Here you find 14 crystals that contain strontium. For each of them, the minimum direct gap and effective hole mass were calculated with PBE in CP2K, and the table shows the results. For the structure relaxation, PBEsol was used, which is not the method behind the values shown here.

| crystal | structure | minimum direct gap (eV) | hole mass (mₑ) |
|---|---|---|---|
| Sr2Zr7O16 | R-3 | 4.279 | 3.0 |
| Sr3TeO6 | R-3 | 3.643 | 2.0 |
| SrPbF4 | R-3m | 4.936 | 4.2 |
| Sr2ScTaO6 | Amm2 | 1.611 | 1.5 |
| BaSrWMoO8 | I-4 | 4.124 | 2.8 |
| Ba2SrTi3O9 | Amm2 | 2.278 | 1.1 |
| SrTiO3 | P6_3/mmc | 1.811 | 1.4 |
| SrHfTiPbO6 | Pmm2 | 2.875 | 0.5 |
| SrTi2PbO6 | I4mm | 2.027 | 0.9 |
| Sr3GeSe4 | Pm-3m | 1.048 | 0.1 |
| Sr2CaWO6 | Pmmn | 2.989 | 1.7 |
| SrTiSnPbO6 | P4mm | 2.600 | 1.5 |
| BaSrCdO3 | Imm2 | 0.915 | 1.3 |
| Sr2ZrHfO6 | Fm-3m | 3.619 | 1.2 |

On the whole, the minimum direct gap rises with the effective hole mass: where the effective hole mass is larger, the minimum direct gap is mostly larger too. Sr2ScTaO6 and SrHfTiPbO6 go against this tendency. The effective hole mass is 1.5 mₑ for Sr2ScTaO6 and 0.5 mₑ for SrHfTiPbO6, so it is larger for Sr2ScTaO6, but the minimum direct gap of Sr2ScTaO6 is smaller: 1.611 eV compared with 2.875 eV.